The mean nearest-neighbour distance and density of states near the Fermi level of crystals that contain nitrogen

The table below holds 7 crystals that contain nitrogen. Its columns give the mean nearest-neighbour distance and density of states near the Fermi level. The values come from calculations with r2SCAN in VASP.

| crystal | structure | mean nearest-neighbour distance (Å) | DOS within 0.2 eV of the Fermi level (states/eV per atom) |
|---|---|---|---|
| ZrTaN | P4/nmm | 2.2189 | 0.571 |
| Ti2NbVN4 | Pmmm | 2.0947 | 0.552 |
| ZrTi3N4 | Pm-3m | 2.1749 | 0.425 |
| Ti3N2 | R-3c | 2.0691 | 0.405 |
| HfNb2CN2 | P-3m1 | 2.2074 | 0.367 |
| Zr2HfN3 | Immm | 2.2581 | 0.311 |
| HfTiMo2N4 | Pmm2 | 2.1530 | 0.226 |

Compare the mean nearest-neighbour distance with the density of states near the Fermi level. No clear pattern connects the two in this table. The mean density of states near the Fermi level is 0.301 states/eV per atom for the 3 crystals that contain hafnium. It is 0.488 states/eV per atom for the others.